## Formation energies of crystals that contain tungsten

With PBEsol in VASP 6.6.1, the formation energies were calculated for 11 crystals that contain tungsten. The results are listed in the table. The mean atomic mass is fixed by the formula. It is not obtained from the calculations.

| crystal | structure | formation energy (eV/atom) | mean atomic mass (u) |
|---|---|---|---|
| Co2W2BAs | Pmn2_1 | -0.23 | 95.2 |
| Ta3W3C2N | P3 | -0.48 | 125.8 |
| Ta2W | Fmmm | -0.04 | 181.9 |
| NbW3Si7Ge | Cm | -0.44 | 76.1 |
| ZrWN2 | P4/mmm | -0.95 | 75.8 |
| Mg4WSiO8 | P3m1 | -2.41 | 31.2 |
| WSn2 | P6_422 | 0.42 | 140.4 |
| K2AgWBr6 | Fm-3m | -0.85 | 84.9 |
| Hf3W2N5 | R-3m | -1.20 | 97.3 |
| Ta5W3 | Cmm2 | -0.03 | 182.0 |
| Ti3W3C5 | Cm | -0.58 | 68.7 |

- On the whole, the formation energy is higher in crystals whose mean atomic mass is higher. The trend is not without exceptions.
- Against this tendency, the formation energy of Hf3W2N5 (-1.20 eV/atom) is lower than that of NbW3Si7Ge (-0.44 eV/atom), although Hf3W2N5 has a higher mean atomic mass (97.3 u against 76.1 u).
- The formation energy ranges from -2.41 eV/atom for Mg4WSiO8 to 0.42 eV/atom for WSn2.